The table below lists the volume per atom and effective electron mass of 14 crystals of space group R-3m, all calculated with rSCAN in VASP 6.6.1.

<table>
<tr><th>crystal</th><th>volume per atom (Å³)</th><th>electron mass (mₑ)</th></tr>
<tr><td>K2MgC2O6</td><td>11.8</td><td>1.120</td></tr>
<tr><td>ZrHfO4</td><td>10.8</td><td>1.110</td></tr>
<tr><td>KLaO2</td><td>18.5</td><td>0.819</td></tr>
<tr><td>KLaS2</td><td>29.0</td><td>0.690</td></tr>
<tr><td>NaTaN2</td><td>11.8</td><td>0.612</td></tr>
<tr><td>KLaTe2</td><td>39.3</td><td>0.581</td></tr>
<tr><td>AgHF2</td><td>13.8</td><td>0.561</td></tr>
<tr><td>RbTaN2</td><td>14.6</td><td>0.468</td></tr>
<tr><td>Ba2AsCl</td><td>36.7</td><td>0.466</td></tr>
<tr><td>ScAlN2</td><td>9.8</td><td>0.383</td></tr>
<tr><td>Si3Ge3N8</td><td>9.1</td><td>0.364</td></tr>
<tr><td>HgPbS2</td><td>23.7</td><td>0.193</td></tr>
<tr><td>LiSbTe2</td><td>28.8</td><td>0.171</td></tr>
<tr><td>Ge3Sn3N8</td><td>11.6</td><td>0.158</td></tr>
</table>

Of all the entries, K2MgC2O6 has the largest effective electron mass, at 1.120 mₑ, and Ge3Sn3N8 has the smallest, at 0.158 mₑ. We see no clear connection between the volume per atom and the effective electron mass in these crystals. The volume per atom barely differs between KLaS2 (29.0 Å³) and LiSbTe2 (28.8 Å³). The effective electron mass does: 0.690 mₑ against 0.171 mₑ.